The table lists surface energy and net spin moment per atom for 8 films with (110) faces. We compute every value with PBE, running the unnamed code.

```
crystal        crystal structure    film  surface energy (J/m²)  net moment per atom (μB)
Al5CoNi4(110)               P4/m  18.3 Å                    2.1                     0.025
NiMoSi(110)         half-Heusler   7.9 Å                    1.7                     0.214
ZrHfCrN3(110)               I4mm   4.5 Å                    1.3                     0.455
NaCr2S4(110)                P2/m   9.0 Å                    0.4                     0.714
Fe3Si(110)                 Fm-3m   5.9 Å                    2.2                     1.545
MnFeNi(110)                 I4mm   6.9 Å                    2.1                     1.574
FeNi(110)                 P4/mmm   8.7 Å                    2.4                     1.710
Fe4Ni(110)                  I4/m   4.5 Å                    2.6                     2.474
```

The net spin moment per atom runs from 0.025 μB for Al5CoNi4(110) up to 2.474 μB for Fe4Ni(110). The table shows a clear tendency. Crystals whose surface energy is higher mostly have a net spin moment per atom that is larger too.

One exception shows up with Al5CoNi4(110) and NaCr2S4(110): Al5CoNi4(110) has the higher surface energy (2.1 J/m² against 0.4 J/m²), and still its net spin moment per atom is smaller, 0.025 μB against 0.714 μB. The 4 crystals that contain iron have a mean net spin moment per atom of 1.826 μB, and the others have one of 0.352 μB.